Calculated onset of strong absorption and extinction coefficient at 589 nm for crystals that contain germanium

We calculated onset of strong absorption and extinction coefficient at 589 nm for 17 crystals that contain germanium with r2SCAN (shifted to the HSE06 gap), using VASP. The table gives the results. The mean atomic mass column follows directly from each formula and was not calculated.

\begin{tabular}{lrrr}
\hline
crystal & onset of absorption above 10 per μm (eV) & mean atomic mass (u) & extinction coefficient at 589 nm \\
\hline
Cu2HgGeS4 (I-42m) & 2.2 & 66 & 0.388 \\
Sr2SiGeO6 (Pmma) & 6.7 & 37 & 0.000 \\
Mg2Ag4GeSnSe8 (C2) & 2.4 & 81 & 0.283 \\
Ge2PN3 (P2\_1) & 2.8 & 36 & 0.000 \\
Ge3Te2Se (I4/mmm) & 0.8 & 92 & 6.726 \\
Mo3SiGe5 (C2) & 1.2 & 75 & 2.862 \\
CdCu2GeSe4 (I-42m) & 1.9 & 79 & 0.917 \\
Li8GeSnO8 (Amm2) & 5.5 & 21 & 0.000 \\
ZnCu2GeS4 (I-4) & 2.7 & 49 & 0.129 \\
MgAg2GeSe4 (I-4) & 2.5 & 79 & 0.258 \\
ZnGeO3 (R-3) & 5.6 & 37 & 0.000 \\
Cu2GeS3 (Cc) & 1.8 & 49 & 0.912 \\
MgGeP2 (I-42d) & 2.9 & 40 & 0.000 \\
ZnCu2GeS4 (I-42m) & 2.5 & 49 & 0.176 \\
Mo3Si4Ge2 (C2) & 1.5 & 61 & 2.121 \\
ZnCu2GeSe4 (I-42m) & 1.8 & 73 & 0.892 \\
ZnGeO3 (R3c) & 5.1 & 37 & 0.000 \\
\hline
\end{tabular}

Crystals with a higher onset of strong absorption mostly have a lower extinction coefficient at 589 nm. Against this tendency, CdCu2GeSe4 has a higher onset of strong absorption than ZnCu2GeSe4 (1.9 eV against 1.8 eV) and still a higher extinction coefficient at 589 nm (0.917 against 0.892). Of the crystals listed, 4 contain oxygen. Their mean onset of strong absorption is 5.7 eV, compared with 2.1 eV for the others. The calculations do not establish that these crystals can all be made. Some have never existed outside of paper.